## Calculated change in volume per atom, maximum gap near the Fermi level and distance to the site's neighbours of point defects in crystals that contain germanium

This table records the change in volume per atom, maximum gap near the Fermi level and distance to the site's neighbours calculated for 7 point defects in crystals that contain germanium. Quantum ESPRESSO was used with rev-vdW-DF2 throughout.

| crystal | crystal structure | defect | change in volume (%) | max. gap near the Fermi level (eV) | mean distance to neighbours (Å) |
|---|---|---|---|---|---|
| Sc2GeSb2Se7 | P-3m1 | 14.3% I | 3.874 | 0.58 | 3.421 |
| Ge4Se3S | Pm | 8.33% Bi | 1.510 | 0.38 | 2.821 |
| GeBiSbS4 | R3m | Pb-doped, cell of 28 atoms | 0.554 | 0.27 | 2.917 |
| GePbPBr | Pmn2_1 | 12.5% Al | -0.509 | 0.28 | 2.398 |
| YGe2SbTe5 | P3m1 | 5% As | -0.979 | 0.48 | 2.770 |
| Ge2Sn2Se3S | Pm | 16.7% As | -1.388 | 0.27 | 2.841 |
| GeSnO2 | P4/nmm | F-doped, cell of 32 atoms | -1.655 | 0.62 | 2.335 |

The change in volume per atom ranged from -1.655 % for F-doped GeSnO2 to 3.874 % for Sc2GeSb2Se7 with 14.3% I. In most cases, a larger distance to the site's neighbours went with a larger change in volume per atom. The tendency did not hold for Ge2Sn2Se3S with 16.7% As and GePbPBr with 12.5% Al. Ge2Sn2Se3S with 16.7% As had a distance to the site's neighbours of 2.841 Å and a change in volume per atom of -1.388 %, while GePbPBr with 12.5% Al had 2.398 Å and -0.509 %, so the larger distance to the site's neighbours came with the smaller change in volume per atom. Of the crystals in the table, 3 contain selenium. Their change in volume per atom averaged 1.332 %, whereas the others averaged -0.647 %. Similar distances to the site's neighbours did not mean similar changes in volume per atom. Ge4Se3S with 8.33% Bi and Ge2Sn2Se3S with 16.7% As had distances to the site's neighbours of 2.821 Å and 2.841 Å but changes in volume per atom of 1.510 % and -1.388 %.